### Data set: maximum atomic spin moment, density and mean nearest-neighbour distance of crystals that contain cobalt

We calculate the maximum atomic spin moment, density and mean nearest-neighbour distance of 10 crystals that contain cobalt with PBEsol, running VASP 6.6.1, and collect the results in this table. The mean atomic mass does not come from the calculations. It follows directly from the formula. Some of these crystals exist only on paper, and the calculations do not show whether all of them can be made.

| crystal | max. spin moment of an atom (μB) | density (g/cm³) | mean nearest-neighbour distance (Å) | mean atomic mass (u) |
|---|---|---|---|---|
| Al2Co2Cu3 (R3m) | 1.622 | 7.174 | 2.504 | 51.8 |
| FeCoP (P-62m) | 1.796 | 7.680 | 2.187 | 48.6 |
| CoNi2Cu (C2/m) | 1.658 | 9.395 | 2.448 | 60.0 |
| In2CoNi2 (P3m1) | 1.241 | 8.793 | 2.457 | 81.2 |
| EuCo2P2 (I4/mmm) | 6.392 | 7.880 | 2.369 | 66.4 |
| MnFe3Co2Pt2 (Amm2) | 3.182 | 12.266 | 2.520 | 91.3 |
| Ti2TaAl3Co6 (Pmm2) | 0.246 | 7.955 | 2.468 | 59.3 |
| Al8Co3NiCu3Pt (Pmm2) | 0.481 | 7.056 | 2.486 | 52.3 |
| Co3Ni3Pt2 (P4mm) | 1.765 | 13.209 | 2.533 | 92.9 |
| Co3NiSi3Ge (Amm2) | 0.394 | 7.155 | 2.321 | 49.0 |

The mean atomic mass and the density tend to rise together: a higher mean atomic mass usually comes with a higher density. Compare Al8Co3NiCu3Pt with FeCoP: Al8Co3NiCu3Pt has a higher mean atomic mass (52.3 u against 48.6 u), and still its density is lower (7.056 g/cm³ against 7.680 g/cm³). Density equals mean atomic mass over volume per atom. The mean atomic mass is higher for Al8Co3NiCu3Pt, but its volume per atom of 12.313 Å³ exceeds the 10.504 Å³ of FeCoP, so Al8Co3NiCu3Pt has the lower density.